## Computed density of states near the Fermi level and defect formation energy of silicon vacancies in crystals that contain silicon

Calculations with r2SCAN in VASP supplied the density of states near the Fermi level and defect formation energy shown here for 11 silicon vacancies in crystals that contain silicon.

```
crystal     crystal structure                                                      defect  DOS within 0.4 eV of the Fermi level (states/eV per atom)  defect formation energy (eV)
Si3C                    P-4m2                 Si vacancy (next to 4 Si), cell of 31 atoms                                                      0.070                        -0.341
HfTa2Si6                 C222                 Si vacancy (10-fold site), cell of 35 atoms                                                      0.292                         2.590
MnSi                    P2_13                                Si vacancy, cell of 31 atoms                                                      0.435                         1.438
WSi2                   I4/mmm                                Si vacancy, cell of 26 atoms                                                      0.327                         2.643
W4Si7Ge                  Amm2                  Si vacancy (site 3 of 5), cell of 23 atoms                                                      0.315                         2.320
ZrHfTi2Si8               Amm2                  Si vacancy (site 4 of 6), cell of 35 atoms                                                      0.267                         1.426
Si7C                     Amm2                  Si vacancy (site 5 of 5), cell of 31 atoms                                                      0.161                         2.119
Si5GeSnC                   Cm                  Si vacancy (site 4 of 5), cell of 31 atoms                                                      0.154                         0.714
Hf2Ni2Si3                Cmcm                  Si vacancy (6-fold site), cell of 27 atoms                                                      0.418                         3.319
Ti2NiPtSi2             Pmn2_1  Si vacancy (next to 3 Ni, 1 Pt and 5 Ti), cell of 23 atoms                                                      0.602                         3.776
Si4Ge3Sn                 P3m1        Si vacancy (next to 1 Ge and 3 Si), cell of 31 atoms                                                      0.158                         0.952
```

Among all entries, the Si vacancy in Ti2NiPtSi2 shows the highest defect formation energy (3.776 eV) and the Si vacancy in Si3C the lowest (-0.341 eV). As a rule, though not always, the entries with a higher density of states near the Fermi level also show a higher defect formation energy. For the Si vacancy in MnSi (density of states near the Fermi level 0.435 states/eV per atom, defect formation energy 1.438 eV) and the Si vacancy in HfTa2Si6 (density of states near the Fermi level 0.292 states/eV per atom, defect formation energy 2.590 eV), the tendency fails: the higher density of states near the Fermi level belongs to the Si vacancy in MnSi, yet its defect formation energy is lower. Splitting the table, the 3 crystals that contain carbon average 0.831 eV in defect formation energy, while the others average 2.308 eV.

Energies refer to neutral defects and to atoms exchanged with the pure elements.